# Overview of crystals of three elements with calculated minimum direct gap, effective electron mass and volume per atom

This table gives calculated values, not measured ones: the minimum direct gap, effective electron mass and volume per atom of 9 crystals of three elements, obtained with PBE in VASP.

```
crystal,structure,minimum direct gap (eV),electron mass (mₑ),volume per atom (Å³)
K5Sr2P3,Fmmm,0.4,0.183,34.380
Zn5Te4S,R3m,0.5,0.102,27.606
Al4GaAs5,I-4,1.4,0.090,23.592
NaAgCl2,R-3m,2.6,0.359,22.585
Zn7SeS6,R3m,1.5,0.156,20.654
V2Cu2O7,C2/m,0.8,1.541,15.620
La2Hf2O7,Fd-3m,4.3,2.311,14.331
HfSi4C5,Cm,1.5,0.593,11.503
Al5GaN6,P3m1,3.3,0.290,10.819
```

Of all entries, K5Sr2P3 reaches the largest volume per atom (34.380 Å³), while Al5GaN6 shows the smallest (10.819 Å³). Ranking the crystals by minimum direct gap and by volume per atom gives broadly opposite orders, with a larger minimum direct gap usually meaning a smaller volume per atom. NaAgCl2 departs from this tendency: its minimum direct gap is larger than that of V2Cu2O7 (2.6 eV against 0.8 eV), yet its volume per atom is larger (22.585 Å³ against 15.620 Å³).